**Calculated formation energy, shear modulus, transverse speed of sound and density for crystals that contain phosphorus**

Below are the formation energy, shear modulus, transverse speed of sound and density of 6 crystals that contain phosphorus, all calculated with PET-MAD-S 1.6 in UPET 0.3.1.

```
crystal        structure  formation energy (eV/atom)  shear modulus (GPa)  transverse speed of sound (km/s)  density (g/cm³)
AlIn4P5              R3m                       -0.43                32.60                               2.7             4.32
AlIn3Sb2P2          Fmm2                       -0.29                26.55                               2.3             4.91
In5As2P3              Cm                       -0.37                27.51                               2.3             5.07
Al6GaAs6P             Cm                       -0.61                40.82                               3.3             3.74
ZnPbP2             P-4m2                       -0.09                32.01                               2.4             5.78
LiZnP       half-Heusler                       -0.67                55.51                               3.9             3.69
```

LiZnP has the highest shear modulus in the table, at 55.51 GPa, and AlIn3Sb2P2 the lowest, at 26.55 GPa. Where the shear modulus is higher, the transverse speed of sound tends to be higher too. A mean shear modulus of 28.89 GPa holds for the 3 crystals that contain indium, compared with 42.78 GPa for the others.